Computed values of electron affinity, ionisation energy and minimum direct gap for films that contain silicon

Listed here are 7 films that contain silicon together with their electron affinity, ionisation energy and minimum direct gap, each value having been calculated at the LDA level in Quantum ESPRESSO. All calculations start from geometries that had been relaxed with r2SCAN.

```
crystal         crystal structure              film  electron affinity (eV)  ionisation energy (eV)  minimum direct gap (eV)
AlSiP3(001)                  Pnma            12.1 Å                     4.9                    5.29                     0.60
LiInSi2O6(001)               C2/c            10.1 Å                     4.7                    6.32                     1.61
SiSn(11-20)              wurtzite   8.5 Å, H-capped                     3.5                    4.89                     1.65
SiC(10-10)                 P6_3mc  10.7 Å, H-capped                     2.6                    5.13                     2.51
SiGe(0001)                  P-6m2   6.4 Å, H-capped                     3.7                    4.69                     1.14
SiGeO4(001)               P-42_1m            16.8 Å                     5.6                    6.62                     1.05
SnSiO4(010)              P2_12_12             7.4 Å                     5.7                    7.34                     1.75
```

As a rule, those crystals whose ionisation energy is higher also have an electron affinity that is larger. Not every crystal fits. SiC(10-10) has a higher ionisation energy than SiGe(0001) (5.13 eV against 4.69 eV), but a smaller electron affinity (2.6 eV against 3.7 eV).